### Density of states near the Fermi level, mean nearest-neighbour distance and formation energy of crystals that contain germanium

Let's look at 6 crystals that contain germanium. We use VASP 6.6.1 with MS-PBEl to calculate their density of states near the Fermi level, mean nearest-neighbour distance and formation energy, and the table sums them up.

\begin{tabular}{lrrrr}
\hline
crystal & structure & DOS within 0.2 eV of the Fermi level (states/eV per atom) & mean nearest-neighbour distance (Å) & formation energy (eV/atom) \\
\hline
W2Si3Ge & Amm2 & 0.104 & 2.61 & -0.190 \\
TaWSi2Ge2 & Cmmm & 0.245 & 2.67 & -0.202 \\
WMoSi2Ge2 & Cmmm & 0.122 & 2.62 & -0.211 \\
V2Si3Ge & Amm2 & 0.410 & 2.57 & -0.298 \\
Ta2Si3Ge & Amm2 & 0.274 & 2.69 & -0.299 \\
Mo2Si3Ge & Amm2 & 0.083 & 2.61 & -0.368 \\
\hline
\end{tabular}

Sorting by mean nearest-neighbour distance doesn't sort the crystals by density of states near the Fermi level in any clear way. If we scan the density of states near the Fermi level column, V2Si3Ge comes out on top and Mo2Si3Ge ends up at the bottom.